## Calculated band gap and lattice parameter a for crystals of space group P4/nmm that contain fluorine

Calculations with rev-vdW-DF2 in CP2K were carried out for 9 crystals of space group P4/nmm that contain fluorine. The table lists the resulting band gap and lattice parameter a.

```
crystal	band gap (eV)	a (Å)
CsRbNaScF6	6.97	6.22
BaIF	3.94	4.68
BaCdAsF	1.02	4.46
BaGeF4	4.01	4.34
PbIF	1.79	4.28
SrCuTeF	1.48	4.27
SrIF	4.24	4.27
SrBrF	5.00	4.23
SrClF	5.92	4.14
```

Across these crystals, the band gap gave no useful indication of the lattice parameter a. A mean lattice parameter a of 4.23 Å was found for the 4 crystals that contain strontium, compared with 4.80 Å for the remainder.